This table lists the elastic constant C44, elastic constant C12, Young's modulus and minimum optical phonon frequency of 6 crystals that contain lead. The values were calculated with rev-vdW-DF2 in CP2K 2026.2.

```
crystal,C44 (GPa),C12 (GPa),Young's modulus (GPa),min. optical phonon at Γ (cm⁻¹)
Si3Ge5Pb2 (I-4m2),37,25.8,77,29.1
LaPb3 (Cu3Au type),25,38.8,49,55.8
Ag2PbPI (P3m1),16,30.1,40,39.7
K2Pb2SbP (P3m1),14,14.0,31,30.5
Ag2PbBiI (P3m1),5,28.4,16,20.4
Ag2PbSbI (P3m1),4,29.4,16,19.4
```

In most cases, a higher minimum optical phonon frequency goes with a higher elastic constant C44. Comparing Ag2PbPI and Si3Ge5Pb2 shows an exception. The minimum optical phonon frequency is higher for Ag2PbPI (39.7 cm⁻¹) than for Si3Ge5Pb2 (29.1 cm⁻¹). The elastic constant C44, however, is lower for Ag2PbPI (16 GPa) than for Si3Ge5Pb2 (37 GPa). A mean minimum optical phonon frequency of 26.5 cm⁻¹ is found for the 3 crystals that contain iodine. The remaining crystals give a mean of 38.5 cm⁻¹. The minimum optical phonon frequency ranges from 19.4 cm⁻¹ for Ag2PbSbI to 55.8 cm⁻¹ for LaPb3. Calculations of this kind do not show whether all of these crystals can be made. Some of them exist only on paper.